Here the minimum optical phonon frequency, maximum zone-centre phonon frequency without LO shift and mean nearest-neighbour distance of 9 crystals that contain antimony are shown. Each value was calculated in SevenNet, with SevenNet-0 as the method.

```
crystal	structure	min. optical phonon at Γ (cm⁻¹)	max. phonon at Γ, no LO shift (cm⁻¹)	mean nearest-neighbour distance (Å)
Pt2SbAs	P-6m2	-76.4	140.6	2.71
CuSbTe2	P-4m2	35.0	158.9	2.69
Ga3InSb2As2	Cmm2	57.1	195.5	2.59
Ca2SbPSe6	Fm-3m	-148.0	253.5	2.69
GaInSbP	Pmm2	63.2	274.4	2.54
AlInSbAs	Pm	46.1	301.2	2.60
CuSbF4	R-3m	-131.3	373.4	2.28
LaSbO4	Cmc2_1	88.9	731.9	2.06
TaSbO5	I4mm	-127.5	996.1	1.91
```

The mean nearest-neighbour distance ranges from 1.91 Å for TaSbO5 to 2.71 Å for Pt2SbAs. In general, the mean nearest-neighbour distance tends to be smaller where the maximum zone-centre phonon frequency without LO shift is higher. This is a tendency, not a strict rule. The trend does not hold everywhere. Compared with Ga3InSb2As2, Ca2SbPSe6 has a higher maximum zone-centre phonon frequency without LO shift (253.5 cm⁻¹ against 195.5 cm⁻¹), but its mean nearest-neighbour distance is larger (2.69 Å against 2.59 Å). In the table of phonon frequencies, a negative value is used to stand for an imaginary frequency. Such a frequency indicates that the structure is not stable in this form. Calculations like these are not able to show that every one of these crystals can be made. A number of them exist only on paper.